The densities of states near the Fermi level tabulated here were calculated for 17 crystals of four elements. The calculations used PBE and were run in Quantum ESPRESSO. Of the quantities tabulated, only the mean atomic mass is obtained from the formula rather than calculated.

```
crystal	structure	mean atomic mass (u)	DOS within 0.2 eV of the Fermi level (states/eV per atom)
LiNbSO	Pmm2	37	0.313
Ti3TaSi2Ge2	Pmmm	66	0.623
Ca2MgPdPt	Imm2	81	0.425
Sr2FeNiO6	P4/mmm	39	0.594
TiTaAl5Co	P4/mmm	53	0.601
GaSb2As2P	I-4m2	82	0.333
Ta5NbPtIr	Pmm2	173	0.731
NbSiCN	P4/mmm	37	0.493
TaNb2CN2	Cm	68	0.454
Li4FeCuO4	P2/m	21	0.219
LaSn2PbO6	R32	68	0.137
Cu2AgAu3Sn2	Pm	133	0.325
Mn2Cd2Te3Se	P3m1	100	0.300
ZrHf4C2N3	Imm2	87	0.243
Ga2InSbN2	P3m1	67	0.239
NbMoCN	P4/mmm	54	0.659
Nb2VSi5Ge	I4mm	50	0.351
```

At 0.731 states/eV per atom, the density of states near the Fermi level of Ta5NbPtIr exceeds that of every other entry, and at 0.137 states/eV per atom, the density of states near the Fermi level of LaSn2PbO6 is below all the rest. In this table the density of states near the Fermi level and the mean atomic mass vary without any obvious connection to one another. Averaged over the 4 crystals that contain tantalum, the density of states near the Fermi level is 0.602 states/eV per atom. For the remaining crystals the average is 0.356 states/eV per atom.